Density, band gap and mean nearest-neighbour distance: calculated values for crystals of space group R3

Below are the density, band gap and mean nearest-neighbour distance of 17 crystals of space group R3. Each value was computed with revTPSS in VASP 6.6.1.

| crystal | density (g/cm³) | band gap (eV) | mean nearest-neighbour distance (Å) |
|---|---|---|---|
| GaIn3S6 | 4.726 | 0.58 | 2.51 |
| Ru4Si3Ge | 8.843 | 0.21 | 2.40 |
| Ni4Si3Ge | 7.098 | 0.00 | 2.36 |
| Co4Si3Ge | 7.505 | 0.00 | 2.31 |
| YGaIn2O6 | 6.457 | 2.12 | 2.07 |
| ScGaIn2O6 | 6.134 | 2.30 | 2.05 |
| MgZn2O3 | 4.697 | 1.44 | 1.98 |
| Li2ZrTeO6 | 5.056 | 3.22 | 1.96 |
| Li2SnTeO6 | 5.634 | 2.09 | 1.96 |
| Li2HfTeO6 | 6.493 | 3.39 | 1.96 |
| Ga3In3WO12 | 7.065 | 2.08 | 1.96 |
| AlGa2InO6 | 6.096 | 2.59 | 1.94 |
| Sc3Ga3WO12 | 5.727 | 3.27 | 1.94 |
| LuAlGa2O6 | 7.113 | 3.37 | 1.94 |
| Li2TiTeO6 | 4.746 | 2.53 | 1.93 |
| Al3InO6 | 5.064 | 3.58 | 1.90 |
| Al3Ga3WO12 | 6.036 | 3.02 | 1.90 |

In most of the table, where the band gap is larger, the mean nearest-neighbour distance is smaller. The tendency does not hold for Li2HfTeO6 and Li2TiTeO6. The band gap of Li2HfTeO6, 3.39 eV, is larger than that of Li2TiTeO6, 2.53 eV, but its mean nearest-neighbour distance, 1.96 Å, is larger than the 1.93 Å of Li2TiTeO6.